**Computed work function and density of states near the Fermi level for films with (10-10) faces**

The table below lists the work function and density of states near the Fermi level of 12 films with (10-10) faces, all calculated with AM05 in SIESTA. The crystal structures had been relaxed with PBEsol before these calculations.

\begin{tabular}{lrrrr}
\hline
crystal & crystal structure & film & work function (eV) & DOS within 0.2 eV of the Fermi level (states/eV per atom) \\
\hline
K2RhF6(10-10) & – & 10 Å, K at the surface & 5.06 & 0.8 \\
NiCu(10-10) & R-3m & 4.3 Å & 4.71 & 1.2 \\
MnFeTe2(10-10) & P-3m1 & 3.5 Å & 4.39 & 1.2 \\
CoNi(10-10) & R-3m & 5.6 Å & 4.32 & 1.4 \\
CsKRhF6(10-10) & – & 10 Å, Cs at the surface & 4.16 & 0.8 \\
AlCu(10-10) & R-3m & 7.1 Å & 4.13 & 0.3 \\
TiMoN2(10-10) & P-3m1 & 4.9 Å & 3.97 & 0.6 \\
HfTi2N3(10-10) & P-3m1 & 10.6 Å & 3.63 & 0.4 \\
TiNbN2(10-10) & P-3m1 & 10.1 Å & 3.62 & 0.5 \\
ScNbC2(10-10) & R-3m & 5.5 Å & 3.57 & 0.7 \\
TaN(10-10) & NiAs type & 7.7 Å & 3.39 & 0.4 \\
Zr2NbC2N(10-10) & P-3m1 & 8.4 Å & 3.27 & 0.4 \\
\hline
\end{tabular}

CoNi(10-10) came out with the highest density of states near the Fermi level (1.4 states/eV per atom), while AlCu(10-10) had the lowest density of states near the Fermi level (0.3 states/eV per atom). A larger work function tended to go with a higher density of states near the Fermi level in this table.

One case ran the other way: AlCu(10-10), with the larger work function (4.13 eV against 3.57 eV for ScNbC2(10-10)), had a density of states near the Fermi level of 0.3 states/eV per atom, lower than the 0.7 states/eV per atom of ScNbC2(10-10). Another exception was found for K2RhF6(10-10) and CoNi(10-10). K2RhF6(10-10) showed a larger work function than CoNi(10-10), 5.06 eV against 4.32 eV, while its density of states near the Fermi level was lower, 0.8 states/eV per atom against 1.4 states/eV per atom. The density of states near the Fermi level of CsKRhF6(10-10) (0.8 states/eV per atom) differed clearly from that of AlCu(10-10) (0.3 states/eV per atom), even though their work function was nearly equal (4.16 eV and 4.13 eV).